For 12 crystals of space group R3c we calculated the elastic constant C13, longitudinal speed of sound and shear modulus with PET-OMAD-S in UPET. The values are set out in the following table.

| crystal | C13 (GPa) | longitudinal speed of sound (km/s) | shear modulus (GPa) |
|---|---|---|---|
| Na3SbS3 | 15.55 | 4.0 | 16.0 |
| In3SbS3 | 33.27 | 3.6 | 20.2 |
| LiSbS3 | 38.93 | 4.7 | 25.1 |
| InBiS3 | 43.37 | 3.8 | 16.9 |
| AlBiO3 | 49.39 | 5.3 | 74.9 |
| AlGaS3 | 56.92 | 6.4 | 41.4 |
| LiNbO3 | 67.73 | 6.6 | 68.2 |
| NiBiO3 | 90.38 | 4.7 | 48.6 |
| AlInO3 | 94.20 | 7.0 | 95.0 |
| ScAlO3 | 100.51 | 8.8 | 99.5 |
| AlGaO3 | 120.88 | 8.6 | 120.8 |
| LiOsO3 | 128.15 | 5.6 | 77.9 |

- Crystals whose longitudinal speed of sound is higher mostly show a higher shear modulus as well.
- Na3SbS3 and In3SbS3 are an exception: the longitudinal speed of sound of Na3SbS3 is higher (4.0 km/s against 3.6 km/s), but its shear modulus of 16.0 GPa is lower than that of In3SbS3 (20.2 GPa).
- The comparison of AlGaS3 with AlBiO3 also runs counter to the pattern. The longitudinal speed of sound is higher for AlGaS3 (6.4 km/s against 5.3 km/s), whereas the shear modulus of AlGaS3 is lower (41.4 GPa against 74.9 GPa).
- The 5 crystals that contain aluminium have a mean longitudinal speed of sound of 7.2 km/s, against 4.7 km/s for the remainder.
- For longitudinal speed of sound, the extremes are ScAlO3 at 8.8 km/s and In3SbS3 at 3.6 km/s, the former being the highest and the latter the lowest in the table.